The table lists ionisation energy and minimum direct gap for 12 films that contain tin, all calculated at the LDA level with VASP. Geometries come from an earlier relaxation with PBE.

| crystal | crystal structure | film | ionisation energy (eV) | minimum direct gap (eV) |
|---|---|---|---|---|
| ZnSnO3(0001) | R-3 | 14.3 Å | 7.3 | 1.648 |
| Si4GeSn(010) | Imm2 | 4.0 Å, H-capped | 4.9 | 1.446 |
| Sn3N4(0001) | P6_3/m | 3.5 Å | 6.4 | 1.205 |
| SiGeSn(010) | Cm | 8.4 Å, H-capped | 4.8 | 1.196 |
| GeSnS2(010) | Cm | 7.9 Å | 5.0 | 1.173 |
| PbSnS2(110) | Pmc2_1 | 14.8 Å | 5.0 | 1.140 |
| Si3Sn(11-20) | R3m | 8.1 Å, H-capped | 4.8 | 1.088 |
| SnS(110) | Pnma | 9.5 Å | 5.4 | 0.933 |
| Ge4SnTe4S(010) | Cm | 8.4 Å | 5.1 | 0.829 |
| GeSnO4(010) | Cmmm | 10.0 Å | 7.5 | 0.821 |
| Ge2SnTe3(010) | Cm | 8.6 Å | 5.0 | 0.777 |
| GeSnH(110) | – | 9 Å, H-capped, H at the surface | 4.7 | 0.465 |

Of all entries, ZnSnO3(0001) has the largest minimum direct gap (1.648 eV) and GeSnH(110) the smallest (0.465 eV). No clear relation between minimum direct gap and ionisation energy shows up in this table. Sn3N4(0001) and SiGeSn(010) have nearly the same minimum direct gap (1.205 eV and 1.196 eV) but clearly different ionisation energies: 6.4 eV and 4.8 eV.